LDA calculations in GPAW gave the band gaps listed here for 14 crystals that contain indium. Before these calculations, the structures had been relaxed with PBEsol. Mean atomic masses were taken from the formulas and were not a result of the calculations.

```
crystal     structure  band gap (eV)  mean atomic mass (u)
Ga2InBiSb2       P3m1           0.00                117.79
GaInSb2         P-4m2           0.00                107.02
InAuSeS          P4mm           0.00                105.71
AlInHgSe4         I-4           0.82                 94.04
InCuSe2           R3m           0.00                 84.08
In6S7          P2_1/m           0.00                 70.26
Ga4InAs2P3         Cm           0.69                 63.65
Al5InAs6         P3m1           0.94                 58.27
Ga2InP3         I-4m2           1.07                 57.86
Na2In3AgS6       C2/m           0.68                 57.56
Al2In3N5           Cm           0.74                 46.85
InBO3            R-3c           2.83                 34.73
NbInSi2O8       I-4m2           2.94                 32.66
ScAl2InO6         R32           3.42                 30.97
```

A tendency showed between band gap and mean atomic mass: as one rose, the other mostly fell. AlInHgSe4 and Na2In3AgS6 did not fit the tendency. AlInHgSe4 had the larger band gap, 0.82 eV against 0.68 eV, and still the higher mean atomic mass, 94.04 u against 57.56 u. A mean band gap of 3.06 eV was found for the 3 crystals that contain oxygen, and of 0.45 eV for the others.